Calculations with PBE, run in GPAW 26.7.0, supplied the band gaps of the 18 crystals of space group Cm that contain arsenic collected in the table below. The structures themselves were not optimized in this step but had already been relaxed with r2SCAN. The mean atomic mass listed in the table is not a result of the calculations. It follows directly from the chemical formula. With PBE, calculated band gaps tend to come out smaller than those found in measurements.

| crystal | band gap (eV) | mean atomic mass (u) |
|---|---|---|
| AlGaAsP | 1.53 | 50.7 |
| Al2GaAsP2 | 1.47 | 43.4 |
| GaAlAs2 | 1.18 | 61.6 |
| GaAl3As4 | 1.11 | 56.3 |
| AlGa2In3As2P4 | 0.72 | 65.4 |
| Tl3AsSe2S | 0.70 | 125.4 |
| Al3Ga2Sb4As | 0.58 | 78.2 |
| Al2Ga3Sb4As | 0.57 | 82.5 |
| Al2InSb2As | 0.55 | 81.2 |
| Cs4As3Cl3 | 0.45 | 86.3 |
| GaIn2AsP2 | 0.43 | 72.7 |
| Al2InBi2As | 0.00 | 110.3 |
| Ga6Sb5As | 0.00 | 91.8 |
| GaIn2SbAs2 | 0.00 | 95.2 |
| Ga5Sb4As | 0.00 | 91.1 |
| In6Sb5As | 0.00 | 114.4 |
| In3AsPN | 0.00 | 77.4 |
| MoAsP | 0.00 | 67.3 |

There is a general trend linking the two properties. Crystals whose mean atomic mass is higher mostly have a band gap that is smaller. The comparison between Tl3AsSe2S and In3AsPN breaks the pattern. The mean atomic mass is 125.4 u for Tl3AsSe2S and 77.4 u for In3AsPN, but the band gap of Tl3AsSe2S, 0.70 eV, is larger than the 0.00 eV found for In3AsPN.